Below are change in volume per atom and distance to the site's neighbours of 8 point defects in crystals that contain iridium, all computed with r2SCAN in the unnamed plane-wave code.

| crystal | crystal structure | defect | change in volume (%) | mean distance to neighbours (Å) |
|---|---|---|---|---|
| TaIrO4 | Pmn2_1 | 25% Sb | 2.77 | 2.24 |
| TiIr3 | Cu3Au type | Hf-doped, cell of 32 atoms | 0.94 | 2.77 |
| ScIrAs | P-62m | 11.1% S | 0.45 | 2.64 |
| V3Ir | Pm-3n | Ru-doped, cell of 32 atoms | −0.12 | 2.65 |
| BaGa6Ir | P4/mmm | K-doped, cell of 32 atoms | −0.42 | 3.45 |
| AlIr | CsCl type | Ni-doped, cell of 32 atoms | −0.60 | 2.53 |
| ThIr2 | cubic Laves | Lu-doped, cell of 24 atoms | −0.76 | 3.17 |
| CuIrGeS4 | Imma | Si-doped, cell of 28 atoms | −1.13 | 2.34 |

Here distance to the site's neighbours says little about change in volume per atom. Change in volume per atom ranges from −1.13 % for Si-doped CuIrGeS4 to 2.77 % for TaIrO4 with 25% Sb.